Here are 13 crystals of space group F-43m, each with its volume per atom, density and minimum direct gap as calculated by r2SCAN. The calculations were run in GPAW.

| crystal | volume per atom (Å³) | density (g/cm³) | minimum direct gap (eV) |
|---|---|---|---|
| KLaHfTiO6 | 12.87 | 6.46 | 2.9 |
| CsClO4 | 20.41 | 3.15 | 6.4 |
| TiGeO4 | 22.77 | 2.24 | 4.9 |
| Zn4SiSnO8 | 10.63 | 5.99 | 2.1 |
| MgIn4CdSe8 | 26.30 | 5.54 | 1.1 |
| NaYCo4O8 | 10.48 | 5.38 | 1.8 |
| TiSnO4 | 26.40 | 2.42 | 4.7 |
| TiCO4 | 16.30 | 2.10 | 4.2 |
| TiSiO4 | 20.65 | 1.88 | 4.8 |
| TaAlAgIr | 15.90 | 13.26 | 1.1 |
| SiCO4 | 13.36 | 2.16 | 6.3 |
| TiMnAlPt | 13.70 | 9.84 | 0.6 |
| Li2CuSb | 15.73 | 5.26 | 1.4 |

The density and the minimum direct gap are broadly linked in an inverse way, in that crystals with a higher density mostly show a smaller minimum direct gap. Compare CsClO4 and TiCO4: the density is higher for CsClO4 (3.15 g/cm³, against 2.10 g/cm³), while the minimum direct gap is larger (6.4 eV, against 4.2 eV).